This table collects the calculated ionisation energy, electron affinity and minimum direct gap of 16 films with (001) faces that contain silicon. All values come from r2SCAN calculations carried out in VASP. Before these calculations, the crystal structures were relaxed with PBEsol.

```
crystal        crystal structure                               film  ionisation energy (eV)  electron affinity (eV)  minimum direct gap (eV)
SiO2(001)               P4_12_12                             10.6 Å                   8.406                     4.1                      4.3
SiGeO4(001)              P-42_1m                              5.6 Å                   8.453                     5.0                      3.8
Si5S2O8(001)                   –              9 Å, S at the surface                   7.368                     4.0                      3.5
SiGeN2O(001)                P2_1                              9.6 Å                   6.746                     3.6                      3.4
Si5Se2O8(001)                  –             9 Å, Se at the surface                   6.774                     3.9                      2.9
Si3Ge2(001)                 C2/m                    5.3 Å, H-capped                   5.423                     3.0                      2.5
SiGe7(001)                  C2/m                    8.0 Å, H-capped                   4.646                     3.2                      1.4
TiSiO4(001)                 P2_1                              4.8 Å                   6.476                     5.2                      1.3
SiGe2H(001)                    –   10 Å, H-capped, H at the surface                   4.731                     3.5                      1.2
SiGe(001)                   C2/c                   13.9 Å, H-capped                   4.873                     3.7                      1.2
Si(001)                  diamond                   16.3 Å, H-capped                   5.024                     3.9                      1.1
SiGe2Cl(001)                   –  10 Å, H-capped, Cl at the surface                   6.042                     5.0                      1.0
SiGe2Br(001)                   –  10 Å, H-capped, Br at the surface                   5.623                     4.6                      1.0
SiGe2F(001)                    –   10 Å, H-capped, F at the surface                   7.239                     6.3                      0.9
Si3Ge(001)                  P2/m                   13.4 Å, H-capped                   4.552                     3.7                      0.9
Mg6SiGe2(001)               Immm                             20.2 Å                   4.060                     3.6                      0.6
```

Where the ionisation energy is higher, the minimum direct gap is generally larger too. SiGe2F(001) is an exception: its ionisation energy is higher than that of SiGe7(001) (7.239 eV against 4.646 eV), yet its minimum direct gap is smaller (0.9 eV against 1.4 eV). Although their ionisation energies are almost equal, at 7.368 eV and 7.239 eV, Si5S2O8(001) and SiGe2F(001) differ clearly in minimum direct gap: 3.5 eV against 0.9 eV.